### Surface energy and mean nearest-neighbour distance for films with (010) faces

The surface energy and mean nearest-neighbour distance below were calculated for 13 films with (010) faces with SevenNet-l3i5, using SevenNet 0.13.0.

| crystal | crystal structure | film | surface energy (J/m²) | mean nearest-neighbour distance (Å) |
|---|---|---|---|---|
| Al5GaSb6(010) | Cm | 6.6 Å | 0.462 | 2.66 |
| Pt2SiGe(010) | Pmn2_1 | 11.6 Å | 0.921 | 2.46 |
| PtSi(010) | Pnma | 5.4 Å | 1.350 | 2.42 |
| NiPdGe2(010) | Pmc2_1 | 6.0 Å | 1.343 | 2.40 |
| AlGa2As2P(010) | Cm | 4.0 Å | 0.544 | 2.36 |
| NiGe(010) | Pnma | 3.5 Å | 0.755 | 2.35 |
| Ba2LaTaO6(010) | C2/m | 9.1 Å | 1.037 | 2.17 |
| Ta3CN2(010) | Amm2 | 13.7 Å | 2.474 | 2.07 |
| ZrO2(010) | P2_1/c | 7.8 Å | 2.000 | 2.04 |
| HfO2(010) | P2_1/c | 10.4 Å | 2.203 | 2.03 |
| YTaO4(010) | P2/c | 16.6 Å | 0.586 | 1.98 |
| MgZn2O3(010) | Imm2 | 4.9 Å | 0.912 | 1.91 |
| TaNbO5(010) | P2_1/m | 5.7 Å | 0.652 | 1.88 |

Surface energy and mean nearest-neighbour distance are not clearly related in these data. Pt2SiGe(010) and MgZn2O3(010) have nearly the same surface energy (0.921 J/m² and 0.912 J/m²) but clearly different mean nearest-neighbour distances (2.46 Å and 1.91 Å).